In this example, 9 crystals that contain sodium are compared. Their volume per atom, band gap and formation energy were calculated with PBEsol, using Quantum ESPRESSO 7.5. No calculation is needed for the mean atomic mass, since it follows from the formula of each crystal.

```
crystal              mean atomic mass (u)  volume per atom (Å³)  band gap (eV)  formation energy (eV/atom)
Na3YCl6 (Fm-3m)                      37.1                28.601            3.9                      −1.920
NaNbS3 (Amm2)                        42.4                22.061            0.0                      −0.878
CsNaNiF6 (F-43m)                     36.5                16.666            1.7                      −2.136
NaHO (P2_1/m)                        13.3                10.465            3.0                      −1.355
Na2TiO3 (Immm)                       23.6                10.605            1.4                      −2.359
NaTi2O4 (Imm2)                       26.1                12.010            0.0                      −2.771
NaBi2 (cubic Laves)                 147.0                33.517            0.0                      −0.138
Na3SbO3 (I-43m)                      34.1                15.341            3.0                      −1.562
NaLiFe2F6 (Amm2)                     25.6                10.669            0.0                      −2.273
```

The smallest volume per atom in this set, 10.465 Å³, belongs to NaHO, and the largest volume per atom, 33.517 Å³, belongs to NaBi2. When the crystals are compared in pairs, the one with the higher mean atomic mass usually also has the larger volume per atom. An exception to this tendency is formed by NaNbS3 and Na3YCl6. The mean atomic mass of NaNbS3 is higher (42.4 u against 37.1 u), yet its volume per atom (22.061 Å³) is smaller than that of Na3YCl6 (28.601 Å³). Clearly different values of volume per atom are obtained for Na3YCl6 (28.601 Å³) and CsNaNiF6 (16.666 Å³), even though their mean atomic mass is nearly the same (37.1 u and 36.5 u).